**Summary of density, volume per atom and minimum direct gap for crystals of three elements**

Below are the density, volume per atom and minimum direct gap of 14 crystals of three elements, as calculated using r2SCAN+rVV10 in VASP 6.6.1. Mean atomic mass is included for reference. It is set by the formula and is not a calculated quantity.

```
crystal	density (g/cm³)	volume per atom (Å³)	mean atomic mass (u)	minimum direct gap (eV)
ScBN2 (Pmm2)	3.38	10.289	20.95	1.1
ScHO2 (Cmc2_1)	3.09	10.471	19.49	5.0
B3AsN2 (P-6m2)	3.05	12.289	22.56	0.3
Mg4CdO5 (I-4m2)	3.83	12.563	28.96	2.3
SnPbO3 (P4mm)	9.10	13.647	74.78	3.1
TiGeO3 (R-3)	4.08	13.727	33.70	1.6
AlIn3N4 (P3m1)	6.25	14.206	53.43	0.6
YHSe (P-6m2)	5.66	16.515	56.30	2.3
GePbC2 (P-6m2)	7.13	17.684	75.96	0.4
SiHCl2 (P2_1/c)	1.86	22.317	25.00	5.0
Si3Ge4Sn (R3m)	4.46	22.973	61.69	0.2
ZrPCl (P3m1)	3.65	23.900	52.55	2.2
Sn8TeSe7 (Cm)	6.03	28.042	101.88	1.1
Cd2HgTe3 (I-4m2)	6.42	34.821	134.70	0.5
```

The data suggest that the mean atomic mass is generally higher for crystals with a higher density. Compare ScBN2 with SiHCl2: density 3.38 g/cm³ against 1.86 g/cm³, mean atomic mass 20.95 u against 25.00 u. Here the higher density comes with a lower mean atomic mass, contrary to the tendency. For SiHCl2, the volume per atom is 22.317 Å³, against 10.289 Å³ for ScBN2. That is why SiHCl2 is the less dense crystal, even though its atoms are heavier. Of the crystals listed, SnPbO3 has the highest density (9.10 g/cm³) and SiHCl2 the lowest (1.86 g/cm³).